## Computed gap between filled and empty levels and defect formation energy for a set of point defects in crystals that contain magnesium

Using GPAW at the PBEsol level, we have calculated the gap between filled and empty levels and defect formation energy of 20 point defects in crystals that contain magnesium. The results are collected in the table below.

| crystal | crystal structure | defect | gap between filled and empty levels (eV) | defect formation energy (eV) |
|---|---|---|---|---|
| MgHfO3 | R3c | Hf vacancy, cell of 39 atoms | 0.000 | 16.9 |
| MgSO4 | Cmcm | S vacancy, cell of 35 atoms | 3.918 | 9.1 |
| Mg2Zn2CdO5 | Cm | Mg vacancy (site 2 of 2), cell of 29 atoms | 0.000 | 8.3 |
| MgZnCdO3 | Cm | Mg vacancy, +1% biaxial strain in the (11-20) plane, cell of 23 atoms | 0.000 | 7.4 |
| KMgF3 | cubic perovskite | F vacancy, cell of 34 atoms | 0.919 | 6.7 |
| ScAlMgO4 | R3m | O vacancy (next to 1 Mg and 3 Sc), cell of 27 atoms | 1.461 | 6.5 |
| Mg3CdF8 | Pmmm | F vacancy (site 2 of 4), cell of 35 atoms | 0.000 | 6.1 |
| Mg3Zn2O5 | C2/m | O vacancy (next to 5 Mg and 1 Zn), cell of 29 atoms | 2.201 | 6.0 |
| MgZnO2 | R-3m | O vacancy, cell of 27 atoms | 2.461 | 5.1 |
| Mg2GeSnO6 | R3 | O vacancy (site 2 of 2), cell of 39 atoms | 2.097 | 4.8 |
| Mg6TeSe3S2 | P3m1 | Mg vacancy (next to 3 Se and 1 Te), cell of 47 atoms | 0.000 | 4.3 |
| Mg2SiGeN4 | Pc | Ge-on-Mg antisite (site 2 of 2), cell of 32 atoms | 1.625 | 4.1 |
| MgZnTe2 | P3m1 | Te vacancy (next to 3 Mg and 1 Zn), cell of 35 atoms | 1.144 | 2.9 |
| MgTe | wurtzite | H interstitial, cell of 37 atoms | 0.519 | 1.9 |
| MgCd2AsP | P3m1 | Cd vacancy (next to 3 As, 3 Cd and 1 P), cell of 29 atoms | 0.000 | 1.1 |
| CaMgSi | Pnma | Mg-on-Ca antisite, cell of 24 atoms | 0.000 | 1.1 |
| Li2MgSi | P-43m | Li vacancy (site 2 of 3), cell of 31 atoms | 0.000 | 0.7 |
| Mg2SiSnAs4 | C2 | Si-on-Sn antisite, −3% biaxial strain in the (110) plane, cell of 32 atoms | 1.074 | -0.1 |
| MgZn2CdO4 | P3m1 | Zn-on-Cd antisite, cell of 32 atoms | 0.601 | -1.1 |
| MgZnSe2 | R3m | Mg-on-Zn antisite, cell of 28 atoms | 1.761 | -1.1 |

The 5 crystals that contain cadmium have a mean gap between filled and empty levels of 0.120 eV, compared with 1.279 eV for the remainder. Within this set, the defect formation energy shows no evident dependence on the gap between filled and empty levels. Defect energies are given for neutral defects, taking the pure elements as the reservoirs for exchanged atoms.